### Values of net spin moment per atom and lattice parameter b in crystals of space group F222

Calculations with PBE+U, run in VASP 6.6.1, provide the net spin moment per atom and lattice parameter b of the 10 crystals of space group F222 below.

```
crystal       net moment per atom (μB)  b (Å)
Mn5CdO8                           0.36   8.39
Li4V3Co3O12                       0.46   8.89
Li4Mn3Cr3O12                      0.86   8.89
Li4V3Mn3O12                       0.73   8.91
Na4Mn3Cr3O12                      0.86   8.98
Li4Sc3Mn3O12                      0.46   9.49
V3Mn3Tl4O12                       0.31   9.85
Li4V3Zn3O12                       0.04  10.11
RbK2Co2O4                         0.00  11.44
Cs3Ni2O4                          0.06  12.16
```

A similar lattice parameter b does not mean a similar net spin moment per atom: Li4V3Co3O12 has 8.89 Å and 0.46 μB, Na4Mn3Cr3O12 has 8.98 Å and 0.86 μB. A larger lattice parameter b generally goes along with a smaller net spin moment per atom in this table, although the trend is not strict. Compared with Mn5CdO8, Na4Mn3Cr3O12 has a larger lattice parameter b (8.98 Å against 8.39 Å) and still a net spin moment per atom that is larger (0.86 μB against 0.36 μB).

The calculations leave open whether all of these crystals can be made, and some of them exist only on paper.